**Computed transverse speed of sound, mean nearest-neighbour distance and Poisson's ratio for crystals of space group C2**

This memo reports the transverse speed of sound, mean nearest-neighbour distance and Poisson's ratio of 11 crystals of space group C2. All values were calculated with SevenNet-l3i5+D3(BJ) using SevenNet.

| crystal | transverse speed of sound (km/s) | mean nearest-neighbour distance (Å) | Poisson's ratio |
|---|---|---|---|
| In2Cu2Se3S | 1.788 | 2.380 | 0.375 |
| ZnCu2SnSeS3 | 2.038 | 2.318 | 0.368 |
| Sc2TaNbGe4O16 | 3.436 | 1.837 | 0.344 |
| YAl2Ga2InN6 | 3.327 | 1.981 | 0.340 |
| Li2Ga2Se3S | 2.019 | 2.362 | 0.322 |
| Li2Ga2SeS3 | 2.361 | 2.323 | 0.320 |
| AuAsP2S7 | 1.691 | 2.084 | 0.314 |
| SnSiO4 | 1.878 | 1.768 | 0.244 |
| Si2SnO6 | 2.533 | 1.666 | 0.234 |
| TiGe2O6 | 2.120 | 1.762 | 0.210 |
| Si2GePbO8 | 2.070 | 1.686 | 0.151 |

At 2.380 Å, the mean nearest-neighbour distance of In2Cu2Se3S is the largest in this set. That of Si2SnO6, at 1.666 Å, is the smallest. The data indicate that Poisson's ratio and mean nearest-neighbour distance tend to increase together. A higher Poisson's ratio is mostly accompanied by a larger mean nearest-neighbour distance. The tendency is not followed by Sc2TaNbGe4O16 and Li2Ga2SeS3. Here Sc2TaNbGe4O16 has the higher Poisson's ratio, 0.344 compared with 0.320, while its mean nearest-neighbour distance of 1.837 Å is smaller than the value of 2.323 Å for Li2Ga2SeS3. The comparison of ZnCu2SnSeS3 with Li2Ga2Se3S also runs counter to the tendency, since ZnCu2SnSeS3 has a higher Poisson's ratio than Li2Ga2Se3S, 0.368 against 0.322, but its mean nearest-neighbour distance of 2.318 Å is smaller than the 2.362 Å found for Li2Ga2Se3S.